Listed here are 9 crystals of space group I-4 that contain oxygen with their effective hole mass and lattice parameter a. All values were calculated with PBEsol in GPAW. Some of these crystals exist only on paper, and calculations like these cannot tell which of them can be made.

```
crystal    hole mass (mₑ)  a (Å)
BaSrWMoO8           2.738  5.505
BaSrMo2O8           2.737  5.484
Sr2WMoO8            2.455  5.392
SrCaW2O8            2.251  5.320
YTi2NbO8            1.820  4.939
YTaSiGeO8           1.528  4.814
YV2BiO8             1.454  5.055
LuV2BiO8            1.424  5.033
ZrHfSi2O8           1.424  4.737
```

A mean effective hole mass of 2.545 mₑ holds for the 4 crystals that contain strontium, against 1.530 mₑ for all others. On the whole, the lattice parameter a follows the effective hole mass, with a larger effective hole mass usually accompanied by a larger lattice parameter a. Compared with YV2BiO8, YTi2NbO8 has the larger effective hole mass (1.820 mₑ against 1.454 mₑ), but its lattice parameter a, 4.939 Å, is smaller than the 5.055 Å of YV2BiO8. A further exception is found for YTaSiGeO8 and LuV2BiO8: YTaSiGeO8 has the larger effective hole mass (1.528 mₑ against 1.424 mₑ), yet its lattice parameter a is smaller, at 4.814 Å compared with 5.033 Å for LuV2BiO8.